Here are 11 crystals that contain potassium, each with its volume per atom, minimum direct gap, effective electron mass and density. The numbers come from calculations with rSCAN, run in VASP.

| crystal | structure | volume per atom (Å³) | minimum direct gap (eV) | electron mass (mₑ) | density (g/cm³) |
|---|---|---|---|---|---|
| KTcO4 | I4_1/a | 16.6 | 3.719 | 2.66 | 3.355 |
| KClO3 | P2_1/m | 16.7 | 6.042 | 1.81 | 2.443 |
| KLaO2 | R-3m | 18.5 | 4.236 | 0.82 | 4.722 |
| KLaS2 | R-3m | 29.0 | 3.246 | 0.69 | 3.462 |
| KLaTe2 | R-3m | 39.3 | 2.479 | 0.58 | 4.575 |
| KAlSiO4 | P31c | 14.3 | 5.202 | 0.50 | 2.619 |
| KAlSnO4 | P31c | 17.3 | 3.336 | 0.47 | 3.421 |
| KAlGeO4 | P31c | 15.4 | 4.428 | 0.47 | 3.124 |
| K2PdC2 | P-3m1 | 23.8 | 1.563 | 0.39 | 2.910 |
| KSr2AsI2 | P-6m2 | 38.4 | 1.350 | 0.26 | 3.909 |
| K3Sb | P6_3/mmc | 43.3 | 0.713 | 0.15 | 2.289 |

Look down the table, and a pattern appears. A larger effective electron mass generally goes with a larger minimum direct gap. KLaS2 and KAlGeO4 break the pattern. The effective electron mass of KLaS2, 0.69 mₑ, is larger than the 0.47 mₑ of KAlGeO4. Even so, its minimum direct gap is smaller: 3.246 eV against 4.428 eV. Of all the crystals here, KTcO4 has the largest effective electron mass, at 2.66 mₑ. K3Sb has the smallest, at 0.15 mₑ. The mean effective electron mass comes to 1.12 mₑ for the 6 crystals that contain oxygen. It comes to 0.41 mₑ for all the others.